## Crystals of the CdI2 type and their maximum atomic spin moment and lattice parameter a

Listed below are 10 crystals of the CdI2 type together with their maximum atomic spin moment and lattice parameter a. These values were obtained from calculations with r2SCAN+rVV10 performed in VASP. Values of the mean atomic mass were taken from the chemical formula and did not come from the calculations.

| crystal | mean atomic mass (u) | max. spin moment of an atom (μB) | a (Å) |
|---|---|---|---|
| MnI2 | 102.9 | 4.5 | 4.127 |
| FeI2 | 103.2 | 3.5 | 4.001 |
| CoBr2 | 72.9 | 2.6 | 3.720 |
| CoCl2 | 43.3 | 2.6 | 3.519 |
| FeCl2 | 42.2 | 3.6 | 3.498 |
| FeBr2 | 71.9 | 3.6 | 3.701 |
| VTe2 | 102.0 | 1.6 | 3.712 |
| ReTe2 | 147.1 | 1.6 | 3.786 |
| CuBr2 | 74.5 | 0.5 | 3.668 |
| CrSe2 | 70.0 | 2.9 | 3.522 |

Among these crystals, FeCl2 had the smallest lattice parameter a (3.498 Å) and MnI2 the largest (4.127 Å). Crystals with a higher mean atomic mass generally also had a larger lattice parameter a. An exception to this tendency was ReTe2: its mean atomic mass was higher than that of MnI2 (147.1 u against 102.9 u), yet its lattice parameter a was smaller (3.786 Å against 4.127 Å). For the series FeCl2 3.498 Å, FeBr2 3.701 Å, FeI2 4.001 Å, which differed only in one element taken from successive periods of the same group, the lattice parameter a increased each time.